### Calculated elastic constant C12 and heat capacity at 300 K of crystals with the rock-salt structure

For 8 crystals with the rock-salt structure we calculated the elastic constant C12 and heat capacity at 300 K with PBE, using VASP 6.6.1. The results are collected in the table below.

| crystal | C12 (GPa) | isobaric heat capacity at 300 K (J/(K·mol of atoms)) |
|---|---|---|
| NbC | 122 | 19.1 |
| HfB | 61 | 20.8 |
| CaO | 57 | 21.7 |
| SrO | 47 | 23.1 |
| SrS | 19 | 24.2 |
| CaTe | 14 | 24.7 |
| SrSe | 15 | 24.8 |
| SrTe | 11 | 25.1 |

Crystals with a higher elastic constant C12 generally have a lower heat capacity at 300 K. This tendency is not without exceptions. SrSe has a higher elastic constant C12 than CaTe (15 GPa against 14 GPa), yet its heat capacity at 300 K is higher (24.8 J/(K·mol of atoms) against 24.7 J/(K·mol of atoms)).

The series SrO 47 GPa, SrS 19 GPa, SrSe 15 GPa, SrTe 11 GPa differs only in one element, taken successively down a group, and the elastic constant C12 falls monotonically along it. The 4 crystals that contain strontium have a mean elastic constant C12 of 23 GPa, compared with 64 GPa for the remainder. Of the crystals considered, NbC has the highest elastic constant C12, at 122 GPa, whereas SrTe, at 11 GPa, has the lowest.